Here we have calculated the formation energy and volume per atom for 9 crystals that contain silicon, using SevenNet-0 as the method and SevenNet as the program, and collected the results in a table. The values of mean atomic mass are not outcomes of the calculations but follow from the formula of each crystal.

\begin{tabular}{lrrrr}
\hline
crystal & structure & formation energy (eV/atom) & volume per atom (Å³) & mean atomic mass (u) \\
\hline
VW2Si6 & Fmmm & -0.436 & 13.4 & 65 \\
ScCuSi & P-62m & -0.685 & 15.6 & 46 \\
ScNi2Si2 & I4/mmm & -0.824 & 13.9 & 44 \\
VWSi4 & C2/m & -0.435 & 13.3 & 58 \\
HfNiSi2Ge2 & F222 & -0.170 & 15.6 & 73 \\
Hf2Nb2SiN5 & Immm & -1.009 & 10.7 & 64 \\
Ba2Si3Ge & P-1 & -0.439 & 27.1 & 72 \\
ZrTiSiGe & Pm & -0.776 & 17.0 & 60 \\
Ca2SiGeSn2O10 & C2 & -2.333 & 13.0 & 36 \\
\hline
\end{tabular}

Reading down the column, we find that the formation energy is highest for HfNiSi2Ge2, at −0.170 eV/atom, and lowest for Ca2SiGeSn2O10, at −2.333 eV/atom. There is a clear trend between the mean atomic mass and the formation energy. On the whole, the crystals with a higher mean atomic mass also show a higher formation energy. The comparison of Hf2Nb2SiN5 with ScCuSi goes against the trend. Although Hf2Nb2SiN5 has the higher mean atomic mass of the two, 64 u rather than 46 u, its formation energy is lower: −1.009 eV/atom against −0.685 eV/atom. A second exception comes from Ba2Si3Ge and VWSi4. Of the two, Ba2Si3Ge has the higher mean atomic mass, 72 u against 58 u, yet its formation energy of −0.439 eV/atom is lower than the −0.435 eV/atom of VWSi4.